Values of distance to the site's neighbours and change in volume per atom are given for 10 point defects in crystals that contain thallium. All were calculated with PBEsol in VASP.

| crystal | crystal structure | defect | mean distance to neighbours (Å) | change in volume (%) |
|---|---|---|---|---|
| NaTl | Fd-3m | 6.25% In | 3.2153 | -0.5 |
| AlTlAsP | Pmm2 | Si-doped, cell of 32 atoms | 2.5040 | 0.5 |
| TlCl | Cmcm | 8.33% Pb, −0.5% biaxial strain in the (100) plane | 3.1876 | -0.1 |
| TlPbI3 | Cmcm | 16.7% Se | 2.9144 | -6.4 |
| TlPd3 | I4/mmm | 12.5% Pb | 2.8432 | 0.2 |
| Tl2Ni3S2 | R-3m | 25% Cl | 2.2298 | 1.8 |
| Li2MgTl | Heusler | 12.5% Zn | 2.8289 | -1.6 |
| In3TlN4 | P3m1 | 25% Si | 2.6710 | 12.7 |
| TlW6O18 | P6mm | Nb-doped, cell of 25 atoms | 1.9794 | 1.9 |
| Tl3Br2Cl | P-6m2 | S-doped, cell of 24 atoms | 3.0192 | -3.8 |

The distance to the site's neighbours is largest for NaTl with 6.25% In (3.2153 Å) and smallest for Nb-doped TlW6O18 (1.9794 Å). A larger change in volume per atom mostly goes with a smaller distance to the site's neighbours in this set. Against the trend, NaTl with 6.25% In, although its change in volume per atom (-0.5 %) is larger than that of TlPbI3 with 16.7% Se (-6.4 %), has a distance to the site's neighbours of 3.2153 Å, which is larger than the 2.9144 Å of TlPbI3 with 16.7% Se. Likewise, TlCl with 8.33% Pb has a larger change in volume per atom than Li2MgTl with 12.5% Zn (-0.1 % and -1.6 %), but a larger distance to the site's neighbours (3.1876 Å and 2.8289 Å).